We calculated the minimum direct gap, effective electron mass and volume per atom of 13 crystals that contain caesium with LDA, using CP2K 2026.2, and collected the results in the table below. The mean atomic mass in the table was obtained directly from the formula and not from the calculations.

| crystal | minimum direct gap (eV) | mean atomic mass (u) | electron mass (mₑ) | volume per atom (Å³) |
|---|---|---|---|---|
| CsCl (rock salt) | 4.83 | 84 | 2.1 | 38.8 |
| CsKS (half-Heusler) | 2.68 | 68 | 0.9 | 36.8 |
| CsKMgS2 (P-4m2) | 2.20 | 52 | 0.7 | 29.3 |
| CsLaTe2 (R-3m) | 1.81 | 132 | 0.5 | 40.7 |
| CsSnAs (P6_3mc) | 0.47 | 109 | 0.4 | 33.5 |
| CsMgCl3 (R-3m) | 4.89 | 53 | 0.4 | 25.7 |
| CsKMgSe2 (P-4m2) | 1.72 | 71 | 0.4 | 32.7 |
| Cs2Al2Br3Cl3 (Fmm2) | 1.81 | 67 | 0.3 | 28.7 |
| CsKTe (half-Heusler) | 2.20 | 100 | 0.3 | 49.4 |
| CsMgBr3 (P6_3/mmc) | 3.91 | 79 | 0.3 | 30.2 |
| CsKMgTe2 (P-4m2) | 1.42 | 90 | 0.3 | 39.8 |
| CsRbTeI6 (F-43m) | 1.23 | 123 | 0.2 | 41.2 |
| Cs2Pb2IBr5 (Cmmm) | 1.31 | 121 | 0.2 | 39.7 |

The volume per atom ranged from 25.7 Å³ for CsMgCl3 to 49.4 Å³ for CsKTe. Across the table, the mean atomic mass and the volume per atom mostly increased together. The tendency did not hold for CsLaTe2 compared with CsKTe: with a higher mean atomic mass (132 u against 100 u), CsLaTe2 had a smaller volume per atom, 40.7 Å³ against 49.4 Å³. Averaged over the 4 crystals that contain tellurium, the volume per atom was 42.8 Å³. The remaining crystals averaged 32.8 Å³.